The table lists the volume per atom, maximum zone-centre phonon frequency without LO shift and density of 18 crystals that contain magnesium, calculated with PBE in SIESTA.

```
crystal                volume per atom (Å³)  max. phonon at Γ, no LO shift (cm⁻¹)  density (g/cm³)
MgGeSbN (P3m1)                         21.8                                 609.7             4.44
Mg2SeS (P4/mmm)                        19.9                                 268.8             3.33
Mg2PbN2 (P-3m1)                        15.2                                 445.4             6.19
Y2MgSe4 (P-6m2)                        32.4                                 302.6             3.79
MgTiNi2Bi2 (R3m)                       19.8                                 244.6             8.50
MgAuSn (half-Heusler)                  23.1                                 216.8             8.14
MgCuNF (P3m1)                          14.1                                 658.1             3.56
Mg2Zn2SeS3 (P3m1)                      23.0                                 390.3             3.19
MgHg3O4 (P3m1)                         16.7                                 549.8             8.59
LiMgPtSn (F-43m)                       17.3                                 342.4             8.27
LiMgPt4 (P-6)                          15.2                                 427.7            14.75
MgSiN2 (I-42d)                         10.9                                 850.1             3.05
Mg2ZnPt3 (R-3m)                        17.0                                 298.4            11.40
MgHgNF (P3m1)                          16.7                                 537.0             6.43
MgIr2O4 (spinel)                       12.0                                 555.0             9.36
MgSnSe2 (R-3m)                         25.1                                 223.8             4.98
Mg3NF3 (Pm-3m)                         11.3                                 559.4             3.03
MgZnO2 (R-3m)                           9.9                                 526.8             5.08
```

The highest maximum zone-centre phonon frequency without LO shift in the table belongs to MgSiN2 (850.1 cm⁻¹), the lowest maximum zone-centre phonon frequency without LO shift to MgAuSn (216.8 cm⁻¹). Across the table, a larger volume per atom generally occurs with a lower maximum zone-centre phonon frequency without LO shift. MgGeSbN runs against this trend: its volume per atom is larger than that of LiMgPt4 (21.8 Å³ against 15.2 Å³), yet its maximum zone-centre phonon frequency without LO shift is higher (609.7 cm⁻¹ against 427.7 cm⁻¹). A mean maximum zone-centre phonon frequency without LO shift of 610.0 cm⁻¹ holds for the 6 crystals that contain nitrogen, compared with 362.2 cm⁻¹ for the remaining ones.